Computed electron affinity, band gap and ionisation energy for films that contain oxygen

This table gives calculated electron affinity, band gap and ionisation energy for 10 films that contain oxygen. The calculations used rev-vdW-DF2 and were run in VASP 6.6.1. The crystal structures were relaxed beforehand with r2SCAN.

```
crystal        crystal structure    film  electron affinity (eV)  band gap (eV)  ionisation energy (eV)
ZrHfO4(010)                   Pc   5.2 Å                     3.6          3.909                     7.5
Sc2O3(100)                  C2/m  22.5 Å                     3.0          3.762                     6.8
CaMoO4(001)               I4_1/a  11.3 Å                     4.3          3.307                     7.6
Ga2O3(0001)                 R-3c   6.7 Å                     4.2          2.998                     7.2
SiGeO4(001)               P2_1/c   9.4 Å                     4.7          2.670                     7.3
Zn3SO2(110)               Cmc2_1   5.1 Å                     4.5          1.949                     6.4
SnSiO4(010)                 Cmmm   9.7 Å                     5.8          1.401                     7.2
Ta2O5(010)                  Pmmn  19.5 Å                     4.7          1.053                     5.8
GeSnO4(010)                 Cmmm  10.0 Å                     6.3          1.022                     7.4
CdGeO3(11-20)               R-3c   7.9 Å                     5.7          1.005                     6.8
```

In most cases, a crystal with a larger band gap than another has the smaller electron affinity of the two. The tendency does not hold for ZrHfO4(010) and Sc2O3(100): ZrHfO4(010) has the larger band gap of the two, 3.909 eV against 3.762 eV, but its electron affinity, 3.6 eV, is larger than that of Sc2O3(100), 3.0 eV.

Among these crystals, GeSnO4(010) shows the largest electron affinity (6.3 eV), while Sc2O3(100) shows the smallest (3.0 eV). A mean electron affinity of 5.6 eV is found for the 3 crystals that contain germanium, against 4.3 eV for all others in the table.